Computed values of minimum direct gap and electron affinity for films with (11-20) faces

The table below lists the minimum direct gap and electron affinity of 9 films with (11-20) faces, as calculated with PBE in GPAW. The atomic positions and cell shapes had been optimized beforehand with PBEsol.

| crystal | crystal structure | film | minimum direct gap (eV) | electron affinity (eV) |
|---|---|---|---|---|
| Al2GaP3(11-20) | P3m1 | 5.8 Å | 0.57 | 5.14 |
| Ga2AsP(11-20) | R3m | 5.9 Å | 0.55 | 4.89 |
| InAuTe2(11-20) | R3m | 9.1 Å | 0.79 | 4.04 |
| NaSnS2(11-20) | R-3m | 7.7 Å | 1.33 | 3.69 |
| MgZn2Te3(11-20) | P3m1 | 6.5 Å | 2.09 | 3.53 |
| LiScS2(11-20) | P-6m2 | 4.3 Å | 2.18 | 3.49 |
| Ga2PN(11-20) | P3m1 | 3.5 Å | 2.33 | 3.14 |
| LiAgCl2(11-20) | R-3m | 5.6 Å | 2.30 | 3.04 |
| NaTlF2(11-20) | R-3m | 7.0 Å | 3.11 | 2.22 |

A larger minimum direct gap is usually accompanied by a smaller electron affinity in this table. Not every pair follows the trend. Al2GaP3(11-20), whose minimum direct gap is larger than that of Ga2AsP(11-20) (0.57 eV versus 0.55 eV), has an electron affinity of 5.14 eV, which is larger than the 4.89 eV found for Ga2AsP(11-20). The minimum direct gap ranges from 0.55 eV for Ga2AsP(11-20) to 3.11 eV for NaTlF2(11-20).